## Formation energy and shear modulus for a set of crystals that contain selenium

Listed below are 19 crystals that contain selenium together with their formation energy and shear modulus, as calculated in UPET at the PET-OMat-S level.

| crystal | structure | formation energy (eV/atom) | shear modulus (GPa) |
|---|---|---|---|
| Y3Au3Se5S | R3 | -1.05 | 11.2 |
| Hg2TeSe | P3m1 | -0.16 | 13.1 |
| BaHg2SnSe4 | I222 | -0.69 | 13.3 |
| Mg8Te3Se4S | P3m1 | -1.11 | 13.4 |
| Li4Al2Ga2Te5Se3 | P1 | -0.80 | 15.1 |
| Hg8Se3S5 | P3m1 | -0.14 | 15.7 |
| Ba3Te2Se | P3m1 | -1.82 | 15.9 |
| BeCdHgSe3 | P3m1 | -0.42 | 16.3 |
| In8CdHgSb8Se2 | Cm | -0.17 | 16.4 |
| BaAg2Se2 | I4/mmm | -0.86 | 17.4 |
| Zn2Cd2Hg2Se3S3 | Pc | -0.49 | 18.3 |
| MgZn4Te4Se | Imm2 | -0.58 | 19.6 |
| MgZn3CdSe5 | R3m | -0.78 | 21.2 |
| MgHgTeSe | P4/mmm | -0.47 | 23.9 |
| Pb5Se3S2 | R-3m | -0.56 | 24.1 |
| Zn4TeSe2S | Cm | -0.65 | 25.4 |
| Ti2Pt2SeS7 | Cm | -0.78 | 26.4 |
| Ga2Cu2Se3S | C2 | -0.50 | 29.2 |
| Nb2Mo2Se3S3 | Pm | -0.76 | 43.5 |

The formation energy and the shear modulus show no obvious connection across these crystals. The shear modulus ranges from 11.2 GPa for Y3Au3Se5S up to 43.5 GPa for Nb2Mo2Se3S3.